For 7 crystals that contain sulfur, the elastic constant C13 and volume per atom were calculated with PET-OMat-S+D3(BJ), using UPET 0.3.1, and the results are collected in the following table.

\begin{tabular}{lrrr}
\hline
crystal & structure & C13 (GPa) & volume per atom (Å³) \\
\hline
Al4SeC2S & I-4 & 87.0 & 15.687 \\
MoSeS & P-3m1 & 14.3 & 18.582 \\
PbBi6S10 & R-3m & 23.6 & 25.562 \\
WMo3Se2S6 & P-6m2 & 14.1 & 18.055 \\
ZnCd6S7 & I-4m2 & 54.3 & 24.300 \\
SiS2 & CdI2 type & 19.9 & 17.953 \\
Sn3SeS5 & R3 & 12.5 & 23.177 \\
\hline
\end{tabular}

No clear connection between the elastic constant C13 and the volume per atom can be seen among these crystals. For the 4 crystals that contain selenium, the volume per atom averages 18.875 Å³, against 22.605 Å³ for the other crystals. The largest volume per atom is found for PbBi6S10 and the smallest for Al4SeC2S.